Calculated band gaps for crystals of space group C2/m that contain nitrogen

Below are the band gaps for 11 crystals of space group C2/m that contain nitrogen, calculated with WC as implemented in FLEUR. Before these calculations, all structures had been relaxed with PBEsol. The mean atomic mass given in the table is derived from the formula alone. Band gaps calculated with WC are usually smaller than the measured ones. These results do not show whether each crystal can be made in practice, and some of them exist only on paper.

```
crystal	band gap (eV)	mean atomic mass (u)
TiNbN2	0.000	42
ZrTi5N6	0.000	35
Zr2Ti3N5	0.000	40
Sc6InBiN8	0.000	44
Y6ScGaN8	0.268	48
Sc5GaN6	0.272	32
Sc2AlN3	0.344	26
YSc2In2N5	1.370	48
Sc2InN3	1.404	41
YAlInN3	1.518	45
Al5GaN6	3.341	24
```

Despite a very similar band gap, 0.268 eV and 0.272 eV, the mean atomic mass of Y6ScGaN8 (48 u) is clearly different from that of Sc5GaN6 (32 u). In this table the band gap and the mean atomic mass show no clear relation to each other.